In the following table, 8 point defects in crystals that contain chromium are compared by their maximum gap near the Fermi level and maximum atomic spin moment, as calculated with r2SCAN+rVV10 in the unnamed code.

```
crystal     crystal structure                                                               defect  max. gap near the Fermi level (eV)  max. spin moment of an atom (μB)
CrO3                     Ama2                                                              4.17% N                                1.63                               0.5
MgCrF6                    R-3                                           Fe-doped, cell of 32 atoms                                1.49                               3.5
CrPS4                    C2/m                                   P-on-Cr antisite, cell of 36 atoms                                1.02                               2.7
CrFeO3                    R-3                                  Fe-on-Cr antisite, cell of 40 atoms                                0.87                               3.8
CrIn2TeO8                Cmmm                                           Br-doped, cell of 24 atoms                                0.73                               2.3
CrF2                   P2_1/c  Ag-doped, −1.2% biaxial strain in the (100) plane, cell of 36 atoms                                0.64                               3.1
CrCuS2                    R3m                                           Mn-doped, cell of 28 atoms                                0.52                               3.9
MgMnCr4Se8              F-43m                                           Cd-doped, cell of 28 atoms                                0.43                               4.3
```

Among these crystals, CrO3 with 4.17% N shows the largest maximum gap near the Fermi level (1.63 eV), while Cd-doped MgMnCr4Se8 shows the smallest (0.43 eV). In most cases, a crystal with a larger maximum atomic spin moment than another has the smaller maximum gap near the Fermi level of the two. The tendency does not hold for Fe-doped MgCrF6 and Br-doped CrIn2TeO8: Fe-doped MgCrF6 has the larger maximum atomic spin moment of the two, 3.5 μB against 2.3 μB, but its maximum gap near the Fermi level, 1.49 eV, is larger than that of Br-doped CrIn2TeO8, 0.73 eV. In the case of the Fe-on-Cr antisite in CrFeO3 and Ag-doped CrF2, too, the expected relation does not hold. The maximum atomic spin moment of the Fe-on-Cr antisite in CrFeO3 is larger (3.8 μB versus 3.1 μB for Ag-doped CrF2), but the maximum gap near the Fermi level of the Fe-on-Cr antisite in CrFeO3 is larger (0.87 eV versus 0.64 eV).